Crystals that contain silicon and their calculated minimum direct gap and mean nearest-neighbour distance

This brief covers 15 crystals that contain silicon. Their minimum direct gap and mean nearest-neighbour distance, as listed in the table, were calculated with PBE in GPAW.

| crystal | structure | minimum direct gap (eV) | mean nearest-neighbour distance (Å) |
|---|---|---|---|
| Si11Sn | Pmm2 | 0.3 | 2.3865 |
| Si3Sn | R3 | 0.4 | 2.4309 |
| SiGe | Ama2 | 0.4 | 2.4024 |
| SrCaSi | Pnma | 0.5 | 3.0913 |
| SiGe | C2/m | 0.6 | 2.4010 |
| Ti5SiN8 | R-3m | 0.7 | 1.9576 |
| Si5Ge | P2/m | 0.7 | 2.3777 |
| Si4SnC5 | Imm2 | 1.0 | 1.9181 |
| Si4GePbN8 | R3m | 1.1 | 1.8995 |
| NaSi | C2/c | 1.2 | 2.6749 |
| Si9SnC2 | P3 | 1.2 | 2.0195 |
| Hf2SiN4 | Cc | 2.4 | 1.8898 |
| HfSi3O8 | Fmm2 | 4.8 | 1.6576 |
| YScSi2O7 | C2 | 4.8 | 1.7465 |
| MgSiO3 | R3c | 5.0 | 1.8260 |

Among the crystals listed, SrCaSi has the largest mean nearest-neighbour distance (3.0913 Å) and HfSi3O8 the smallest (1.6576 Å). As a rule, though not without exception, the crystals with a larger minimum direct gap show a smaller mean nearest-neighbour distance. The tendency does not hold for NaSi and Si11Sn. Although NaSi has a larger minimum direct gap (1.2 eV, against 0.3 eV for Si11Sn), its mean nearest-neighbour distance of 2.6749 Å is larger than the 2.3865 Å of Si11Sn.